## Table of density, mean nearest-neighbour distance and formation energy for crystals of space group P3m1 that contain carbon

For 21 crystals of space group P3m1 that contain carbon, the density, mean nearest-neighbour distance and formation energy were calculated with SevenNet-l3i5 in SevenNet 0.13.0. The results follow. The mean atomic mass is not a computed result. It follows from the chemical formula.

| crystal | density (g/cm³) | mean atomic mass (u) | mean nearest-neighbour distance (Å) | formation energy (eV/atom) |
|---|---|---|---|---|
| Zr2HfCN2 | 9.0 | 66.83 | 2.2824 | -1.520 |
| Ti2NbAs2C | 6.4 | 58.42 | 2.3898 | -0.778 |
| Ti3Nb3Al2C4 | 5.5 | 43.69 | 2.2700 | -0.721 |
| NbVCN | 6.9 | 42.47 | 2.1269 | -0.707 |
| HfTaC | 13.6 | 123.82 | 2.2218 | -0.644 |
| ZrMo3CN3 | 8.3 | 54.14 | 2.1947 | -0.548 |
| ZrMoCN | 7.5 | 53.30 | 2.2483 | -0.409 |
| VMoC | 7.4 | 52.97 | 2.0614 | -0.303 |
| TaMoCN | 11.4 | 75.73 | 2.1930 | -0.271 |
| Hf3Ti2W3C4 | 11.9 | 102.56 | 2.3142 | -0.222 |
| CrMoCN | 7.5 | 43.49 | 2.0590 | -0.154 |
| TaSi2C3 | 6.5 | 45.53 | 1.9407 | -0.130 |
| ZrSiC2 | 4.4 | 35.83 | 1.9969 | -0.023 |
| MoSi2C3 | 4.6 | 31.36 | 1.9166 | 0.023 |
| Ta2GeC | 11.1 | 111.64 | 2.1813 | 0.037 |
| WMoSi2C4 | 6.8 | 48.00 | 1.9304 | 0.176 |
| RuWCN | 12.1 | 77.73 | 2.1008 | 0.187 |
| Si2Sn3C3 | 5.5 | 56.04 | 2.0720 | 0.274 |
| Si3GeSnC3 | 4.5 | 38.95 | 2.0053 | 0.320 |
| TiSi3SnC3 | 4.2 | 35.86 | 2.0123 | 0.348 |
| SiC3 | 3.3 | 16.03 | 1.6598 | 0.541 |

Crystals with a higher formation energy tend to have a smaller mean nearest-neighbour distance. Hf3Ti2W3C4 and NbVCN depart from this. Hf3Ti2W3C4 has the higher formation energy (-0.222 eV/atom against -0.707 eV/atom), yet its mean nearest-neighbour distance is larger (2.3142 Å against 2.1269 Å). Si2Sn3C3 and TaSi2C3 form a further exception. Although Si2Sn3C3 has a higher formation energy (0.274 eV/atom, compared with -0.130 eV/atom for TaSi2C3), its mean nearest-neighbour distance is larger: 2.0720 Å, compared with 1.9407 Å. The mean nearest-neighbour distance ranges from 1.6598 Å for SiC3 to 2.3898 Å for Ti2NbAs2C.